# Table of maximum shift of a host atom and outward shift of the neighbours for point defects in crystals that contain germanium

This table gives the maximum shift of a host atom and outward shift of the neighbours for 15 point defects in crystals that contain germanium. The values come from calculations with rigid-ion Morse, done in LAMMPS.

| crystal | crystal structure | defect | max. shift of a host atom (Å) | mean outward shift of neighbours (Å) |
|---|---|---|---|---|
| MgCoGeO4 | Imma | Mg-on-Co antisite, cell of 28 atoms | 0.004 | 0.0 |
| MgZnGe2O6 | Pmc2_1 | Mg-on-Zn antisite, cell of 40 atoms | 0.021 | 0.0 |
| BaSrZrGeO6 | F-43m | Sr-on-Ba antisite, cell of 40 atoms | 0.024 | 0.0 |
| Si3GeO8 | Cmmm | Ge-on-Si antisite (site 2 of 2), cell of 24 atoms | 0.049 | 0.0 |
| SiGe3O8 | Cmmm | Si-on-Ge antisite (site 1 of 2), cell of 24 atoms | 0.052 | 0.0 |
| Si2GeSnO8 | Pm | Ge-on-Si antisite (site 2 of 2), cell of 48 atoms | 0.091 | 0.0 |
| ZrTiGe2O8 | Immm | Ti-on-Zr antisite, cell of 48 atoms | 0.102 | −0.1 |
| GeSnO4 | Cmmm | Sn-on-Ge antisite, cell of 24 atoms | 0.107 | 0.1 |
| TiGeO4 | F-43m | Ti-on-Ge antisite, cell of 24 atoms | 0.111 | 0.1 |
| Ge3SnO8 | Cmmm | Sn-on-Ge antisite (site 1 of 2), cell of 24 atoms | 0.112 | 0.1 |
| Mg2GeSnO6 | R3 | Sn-on-Ge antisite, cell of 40 atoms | 0.152 | 0.1 |
| Si2GeO6 | C2 | Ge-on-Si antisite, cell of 36 atoms | 0.159 | 0.1 |
| Zn2GeSnO6 | R3 | Ge-on-Sn antisite, cell of 40 atoms | 0.176 | −0.1 |
| Zr2SiGeO8 | P-4m2 | Ge-on-Zr antisite, cell of 24 atoms | 0.246 | −0.2 |
| Zr3GeO8 | I-42m | Ge-on-Zr antisite (8-fold site), cell of 24 atoms | 0.370 | 0.0 |

In this table, the outward shift of the neighbours and the maximum shift of a host atom show no clear relation.